Electron affinity and interlayer binding energy of 6 sheets that contain selenium, from LDA calculations in GPAW 26.7.0.

```
crystal                            form  electron affinity (eV)  binding energy of the two layers (J/m²)
WSe2            turned 180°, Se over Se                     3.9                                    0.088
GaSe               parallel, Se over Se                     4.0                                    0.066
MoSe2              parallel, Se over Se                     4.1                                    0.084
InSe      turned 180°, Se over a hollow                     4.7                                    0.173
Bi2Te2Se           parallel, Te over Se                     4.9                                    0.286
HfSeS           turned 180°, Se over Hf                     5.3                                    0.170
```

Interlayer binding energy and electron affinity tend to rise together in this table. WSe2 and GaSe go against this. WSe2 has the higher interlayer binding energy (0.088 J/m² against 0.066 J/m²) but a smaller electron affinity (3.9 eV against 4.0 eV).